**Minimum direct gaps for a set of crystals of three elements**

For 9 crystals of three elements, minimum direct gaps were calculated with FLEUR MaX-R8.1 at the revPBE level, and the results are collected below. Before these calculations, all structures were relaxed with LDA. The column of mean atomic masses follows from each formula and needs no calculation.

| crystal | structure | mean atomic mass (u) | minimum direct gap (eV) |
|---|---|---|---|
| Mg2CdO3 | P-3m1 | 34.8 | 2.5 |
| Mg3ZnSe4 | P4/mmm | 56.8 | 0.9 |
| ZnIn2Te4 | I-4 | 115.1 | 1.1 |
| AlB2N3 | P6_3mc | 15.1 | 5.1 |
| Zn2SeS | P3m1 | 60.4 | 1.8 |
| Mg3ZnO4 | P4/mmm | 25.3 | 4.0 |
| InAlN2 | P3m1 | 42.5 | 1.1 |
| GeSnTe2 | Cm | 111.6 | 0.2 |
| MgPbS2 | R3m | 73.9 | 1.8 |

Ranked by minimum direct gap, AlB2N3 stands at the top with 5.1 eV and GeSnTe2 at the bottom with 0.2 eV. Crystals with a higher mean atomic mass mostly have a smaller minimum direct gap, though not in every case.

The trend does not hold for Zn2SeS and InAlN2. Although Zn2SeS has the higher mean atomic mass (60.4 u against 42.5 u), its minimum direct gap is larger: 1.8 eV against 1.1 eV. Another exception concerns MgPbS2 and Mg3ZnSe4. With 73.9 u against 56.8 u, MgPbS2 has the higher mean atomic mass of the two, but its minimum direct gap (1.8 eV) is larger than that of Mg3ZnSe4 (0.9 eV).